# Net spin moment per atom and degree of spin polarisation near the Fermi level of crystals that contain copper

What follows are calculated net spin moment per atom and degree of spin polarisation near the Fermi level for 8 crystals that contain copper. I did the calculations in GPAW at the r2SCAN level. Before these calculations I had relaxed the crystal structures with PBEsol. Unlike the other columns, the mean atomic mass needs no calculation. The formula determines it. One caveat: calculations of this sort cannot confirm that every crystal here can be made, and some are only known on paper.

```
crystal             net moment per atom (μB)  degree of spin polarisation (%)  mean atomic mass (u)
Mn3Cu5Ag2 (P4/mmm)                      1.16                            25.19                  69.8
MnCu2SnS4 (I-42m)                       0.62                            34.74                  53.6
Co2Cu (CdI2 type)                       1.18                            48.84                  60.5
Co2Cu3Ag (Pm)                           0.60                            49.16                  69.4
Co5Cu3 (R-3m)                           1.14                            59.19                  60.7
AlCoCuIr (F-43m)                        0.36                            61.75                  85.4
BaYMnCuO5 (P4mm)                        0.42                            69.76                  47.2
CuMoF6 (R-3)                            0.12                           100.00                  34.2
```

I see a general trend: a higher degree of spin polarisation near the Fermi level usually comes with a smaller net spin moment per atom. Co2Cu and Mn3Cu5Ag2 don't fit the trend. Although Co2Cu has the higher degree of spin polarisation near the Fermi level (48.84 % versus 25.19 %), its net spin moment per atom is larger: 1.18 μB against 1.16 μB. CuMoF6 comes out on top in degree of spin polarisation near the Fermi level at 100.00 %, while Mn3Cu5Ag2 sits at the bottom with 25.19 %.